The extinction coefficient at 193 nm and effective hole mass below are computed values. We got them with PBEsol in GPAW, for 8 crystals that contain silicon.

| crystal | structure | extinction coefficient at 193 nm | hole mass (mₑ) |
|---|---|---|---|
| SiPb6O8 | F-43m | 1.5 | 2.03 |
| ZnSiO3 | R3c | 0.3 | 2.01 |
| Si5SnN8 | Pm | 0.8 | 1.25 |
| Si2PN3 | P2_1 | 2.0 | 0.76 |
| MgCuAgSiSe4 | I-4 | 2.0 | 0.28 |
| Mg2SiSnAs4 | I-4 | 2.4 | 0.24 |
| MgSiAs2 | I-42d | 2.5 | 0.21 |
| CdCu2SiTe4 | I-42m | 2.2 | 0.13 |

The extinction coefficient at 193 nm runs from 0.3 for ZnSiO3 up to 2.5 for MgSiAs2. The effective hole mass and the extinction coefficient at 193 nm mostly pull in opposite directions. The crystals with the larger effective hole mass tend to have the lower extinction coefficient at 193 nm. Here's an exception. The effective hole mass of SiPb6O8, 2.03 mₑ, is larger than the 2.01 mₑ of ZnSiO3. Even so, the extinction coefficient at 193 nm of SiPb6O8 is higher: 1.5, where ZnSiO3 has 0.3. SiPb6O8 and ZnSiO3 have nearly equal effective hole masses, 2.03 mₑ and 2.01 mₑ. Their extinction coefficients at 193 nm differ clearly, 1.5 and 0.3.